Calculations with r2SCAN in VASP 6.6.1 were carried out for 12 crystals of space group Cmcm, and the resulting band gap and density are collected in the table. The mean atomic mass in the table is not a result of the calculations but follows directly from the formula.

```
crystal     band gap (eV)  density (g/cm³)  mean atomic mass (u)
In                  0.000              7.2                   115
Sr2AuC              0.000              6.3                    96
CoHS2               0.000              3.7                    31
Li2Ga               0.000              3.1                    28
Ti3Sn               0.000              6.1                    66
CuAgAu2Sn2          0.000             11.6                   134
Sc3Co2Ge3           0.000              6.0                    59
Zr2HfAlN            0.000              7.8                    80
TlI                 2.524              6.8                   166
Sn2Pb3O7            2.663              9.2                    81
MgGeO3              3.610              5.3                    29
SiO2                6.180              1.8                    20
```

The highest density in the table is found for CuAgAu2Sn2 (11.6 g/cm³), and the lowest density for SiO2 (1.8 g/cm³). On the whole, density increases along with mean atomic mass: where the mean atomic mass is higher, the density is usually higher too.

Exceptions exist, such as TlI compared with Sn2Pb3O7. The mean atomic mass of TlI (166 u) is higher than that of Sn2Pb3O7 (81 u), but its density (6.8 g/cm³) is lower than 9.2 g/cm³. For TlI, the mean atomic mass is higher than for Sn2Pb3O7, yet the density is lower. This follows from the volumes per atom, 40.2 Å³ for TlI against 14.6 Å³ for Sn2Pb3O7: density is mean atomic mass divided by volume per atom, and the volume ratio exceeds the mass ratio. The mean density is 9.0 g/cm³ for the 3 crystals that contain tin and 5.3 g/cm³ for all others in the table.